**Overview of point defects in crystals that contain tin with calculated distance to the site's neighbours and change in volume per atom**

Below are 14 point defects in crystals that contain tin, each with its distance to the site's neighbours and change in volume per atom as calculated with r2SCAN in VASP.

<table>
<tr><th>crystal</th><th>crystal structure</th><th>defect</th><th>mean distance to neighbours (Å)</th><th>change in volume (%)</th></tr>
<tr><td>ZrSn3O8</td><td>Immm</td><td>Si-doped, cell of 24 atoms</td><td>1.8659</td><td>-4.595</td></tr>
<tr><td>Si4SnC5</td><td>R3m</td><td>25% P</td><td>1.8867</td><td>-0.727</td></tr>
<tr><td>SiGe2Sn3N8</td><td>Pm</td><td>12.5% C</td><td>1.9304</td><td>1.810</td></tr>
<tr><td>ZnSnAs2</td><td>R3m</td><td>C-doped, cell of 28 atoms</td><td>2.0414</td><td>-3.862</td></tr>
<tr><td>SiGeSn2O8</td><td>Imm2</td><td>25% Bi</td><td>2.1482</td><td>3.502</td></tr>
<tr><td>HfZn2SnO6</td><td>R3</td><td>Cd-doped, cell of 40 atoms</td><td>2.1623</td><td>1.486</td></tr>
<tr><td>Si3Ge5Sn2</td><td>R3m</td><td>25% Ga</td><td>2.4454</td><td>-2.629</td></tr>
<tr><td>SnSeS</td><td>Imma</td><td>Cr-doped, cell of 24 atoms</td><td>2.4768</td><td>-2.446</td></tr>
<tr><td>Si11Sn</td><td>P3m1</td><td>Sb-doped, cell of 48 atoms</td><td>2.5785</td><td>0.979</td></tr>
<tr><td>SiGe6Sn5</td><td>P31m</td><td>As-doped, cell of 36 atoms</td><td>2.6700</td><td>0.732</td></tr>
<tr><td>AgSn2</td><td>fluorite</td><td>Al-doped, cell of 24 atoms</td><td>2.7707</td><td>-1.621</td></tr>
<tr><td>PbSnS2</td><td>P4/mmm</td><td>Ga-doped, cell of 32 atoms</td><td>2.8758</td><td>-2.102</td></tr>
<tr><td>Ba2TaSnO6</td><td>P4/mmm</td><td>12.5% K</td><td>2.9725</td><td>-1.940</td></tr>
<tr><td>Hf2SnC</td><td>P6_3/mmc</td><td>12.5% Pb</td><td>3.2099</td><td>0.491</td></tr>
</table>

In this table, the distance to the site's neighbours and the change in volume per atom show no clear relation.